Results for crystals that contain gold: band gaps

The table lists the band gaps of 19 crystals that contain gold, as calculated with HSE06+D3(BJ) in VASP. All structures had previously been relaxed using PBEsol. The mean atomic mass was obtained from the formula, not from the calculations.

```
crystal,structure,mean atomic mass (u),band gap (eV)
Au2As,cubic Laves,156,0.00
InAu3Se2,Pmma,144,0.00
Au2Sb,cubic Laves,172,0.00
Au2Pb,cubic Laves,200,0.00
InAu3S2,Pmma,128,0.00
InAu3O2,Pmma,123,0.00
AuBiSe2,P3m1,141,0.00
Rb2AuSbI6,P4/mmm,125,0.00
RbAu,CsCl type,141,0.21
AgAu2N,P4/mmm,129,0.63
CsAu,CsCl type,165,1.05
K5AuAs2,P6_3/mmc,68,1.07
K10Au2As3P,P3m1,65,1.11
K5AuAsP,P6_3mc,62,1.16
K10Au2AsP3,P3m1,60,1.19
K5AuP2,P6_3/mmc,57,1.24
K3AuO,Pm-3m,66,1.47
KNa2AuO,P4/mmm,60,1.63
Na3AuO,Pm-3m,56,1.80
```

In general, the band gap is smaller where the mean atomic mass is higher. Not all crystals follow this pattern. For CsAu, the mean atomic mass is 165 u and thus higher than the 123 u of InAu3O2, while the band gap of CsAu (1.05 eV) is larger than that of InAu3O2 (0.00 eV). Averaged over the 7 crystals that contain potassium, the band gap is 1.27 eV. The remaining crystals average 0.31 eV.